Crystals that contain barium: maximum atomic spin moment, degree of spin polarisation near the Fermi level and density

For 11 crystals that contain barium, the table gives the maximum atomic spin moment, degree of spin polarisation near the Fermi level and density that PBEsol calculations in VASP yield. We take the mean atomic mass from the chemical formula. No calculation is needed for it.

\begin{tabular}{lrrrr}
\hline
crystal & mean atomic mass (u) & max. spin moment of an atom (μB) & degree of spin polarisation (\%) & density (g/cm³) \\
\hline
BaMnSbF (P4/nmm) & 83 & 3.419 & 2.98 & 6.0 \\
Ba2MnMoO6 (P4/mmm) & 52 & 3.289 & 9.53 & 6.8 \\
BaCr2Sb2S (P4/mmm) & 86 & 3.202 & 42.79 & 6.1 \\
BaMnSO2 (P4/mmm) & 51 & 2.984 & 53.78 & 5.7 \\
Ba2FeHgO4 (P4/mmm) & 74 & 2.675 & 22.99 & 6.8 \\
BaTi3O6 (P4/mmm) & 38 & 1.372 & 61.61 & 5.3 \\
BaCaRu2O6 (P4/mmm) & 48 & 1.161 & 5.89 & 6.5 \\
BaCoCO2 (P4/mmm) & 48 & 0.784 & 42.84 & 6.5 \\
BaCoO3 (P6\_3/mmc) & 49 & 0.776 & 94.10 & 6.3 \\
Ba2CrNiO6 (P4/mmm) & 48 & 0.690 & 54.60 & 6.4 \\
Ba2CuWO6 (Fm-3m) & 62 & 0.612 & 86.61 & 7.8 \\
\hline
\end{tabular}

Of all entries, BaCoO3 has the highest degree of spin polarisation near the Fermi level, at 94.10 %, and BaMnSbF the lowest degree of spin polarisation near the Fermi level, at 2.98 %. The maximum atomic spin moment and the degree of spin polarisation near the Fermi level tend to move in opposite directions: a larger maximum atomic spin moment usually comes with a lower degree of spin polarisation near the Fermi level.

Compare BaCr2Sb2S with BaCaRu2O6: the maximum atomic spin moment is 3.202 μB for BaCr2Sb2S and 1.161 μB for BaCaRu2O6, while the degree of spin polarisation near the Fermi level is 42.79 % and 5.89 %. So the crystal with the larger maximum atomic spin moment here has the higher degree of spin polarisation near the Fermi level. On average, the degree of spin polarisation near the Fermi level is 22.10 % for the 3 crystals that contain manganese and 51.43 % for the rest.